## Minimum optical phonon frequency and transverse speed of sound of crystals of three elements

The table below lists the minimum optical phonon frequency and transverse speed of sound of 15 crystals of three elements, all calculated with PBEsol in VASP.

```
crystal      structure  min. optical phonon at Γ (cm⁻¹)  transverse speed of sound (km/s)
B3AsP2            Pmm2                              145                              6.25
ScAlO3            C2/m                              109                              4.68
Ca6GeO8          Fm-3m                              131                              4.53
TiNbAl4           Amm2                              194                              4.46
Al5InP6           P3m1                               48                              3.83
YGaO3             Pnma                              101                              3.72
Ti3AlRu2        P4/mmm                              122                              3.37
ScTaO4            P2/c                              114                              3.28
NaSrSb    half-Heusler                              127                              1.97
Cd3SeS2          I-4m2                               40                              1.80
LiAsCl6            R-3                               78                              1.74
MgCuSe2          P-6m2                               52                              1.74
YCdAg2         Heusler                               84                              1.61
PtSnTe4           P2/m                               27                              1.59
ZnHg2Te3         I-4m2                               22                              1.50
```

The highest minimum optical phonon frequency in the table belongs to TiNbAl4 (194 cm⁻¹). The lowest minimum optical phonon frequency belongs to ZnHg2Te3 (22 cm⁻¹). In most cases, the crystals with a higher transverse speed of sound also show a higher minimum optical phonon frequency. Exceptions exist. Take Al5InP6: its transverse speed of sound, 3.83 km/s, is higher than that of NaSrSb, 1.97 km/s. Yet its minimum optical phonon frequency, 48 cm⁻¹, is lower than that of NaSrSb, 127 cm⁻¹.